## Films that contain nitrogen: ionisation energy and band gap

The following table contains calculated ionisation energy and band gap for 14 films that contain nitrogen. The calculations used LDA as implemented in Quantum ESPRESSO. Structural relaxation preceded these calculations and was performed with PBE.

| crystal | crystal structure | film | ionisation energy (eV) | band gap (eV) |
|---|---|---|---|---|
| YN(001) | rock salt | 7.4 Å | 3.514 | 0.26 |
| CdSiN2(11-20) | R3m | 9.5 Å | 5.404 | 0.35 |
| Al5In2N7(0001) | – | 15 Å, In at the surface | 2.965 | 0.38 |
| In2PN(11-20) | P3m1 | 5.8 Å | 5.452 | 0.49 |
| Ge15Sb2N18(0001) | – | 8 Å, Sb at the surface | 5.364 | 0.71 |
| Ta3N5(001) | Cmcm | 5.2 Å | 5.623 | 0.75 |
| Ge15As2N18(0001) | – | 8 Å, As at the surface | 5.766 | 0.84 |
| Sc2AlIn2N5(010) | Imm2 | 9.2 Å | 4.547 | 0.96 |
| Ge3N4(0001) | P6_3/m | 6.2 Å | 6.539 | 0.97 |
| NbNO(110) | I4_1md | 7.0 Å | 6.633 | 1.77 |
| Al3PN2(110) | Cmc2_1 | 10.1 Å | 5.843 | 2.09 |
| GaAlN2(11-20) | P3m1 | 9.5 Å | 6.136 | 2.21 |
| AlN(0001) | – | 15 Å, Al at the surface | 5.550 | 3.25 |
| BN(11-20) | wurtzite | 5.1 Å | 6.876 | 3.78 |

The table shows a tendency for the band gap to rise with the ionisation energy. Ge3N4(0001) and AlN(0001) are one exception. Ge3N4(0001) has the higher ionisation energy of the two, 6.539 eV compared with 5.550 eV, while its band gap, 0.97 eV, is smaller than that of AlN(0001), 3.25 eV. In addition, In2PN(11-20) has a higher ionisation energy than Sc2AlIn2N5(010) (5.452 eV and 4.547 eV, respectively) but a smaller band gap (0.49 eV and 0.96 eV, respectively), which constitutes a further exception. BN(11-20) has the largest band gap in the table, 3.78 eV. The smallest value, 0.26 eV, belongs to YN(001). Ta3N5(001) and AlN(0001) have nearly the same ionisation energy (5.623 eV and 5.550 eV) but clearly different values of band gap (0.75 eV and 3.25 eV).